## Crystals of space group P-6 that contain carbon: lattice parameter a and density

Below are lattice parameter a and density for 13 crystals of space group P-6 that contain carbon. The values come from PBEsol calculations run in GPAW 26.7.0.

```
crystal     a (Å)  density (g/cm³)
Na2Sr2CS    7.212            3.416
ZrTaC2      5.446            9.376
TaNbC2      5.238           10.397
TaRuC2      5.211           11.521
TaWC2       5.211           14.201
TaMoC2      5.203           11.042
Ta2NbV3C6   5.142            8.505
NbVC2       5.141            6.313
TaNb2V3C6   5.140            7.413
Ta3V2WC6    5.105           11.484
TaNb2Cr3C6  5.076            7.771
Ta2VC3      5.068           11.331
TaV4WC6     4.967            9.136
```

The lattice parameter a ranges from 4.967 Å for TaV4WC6 to 7.212 Å for Na2Sr2CS. Across these crystals, lattice parameter a does not follow density in any clear way.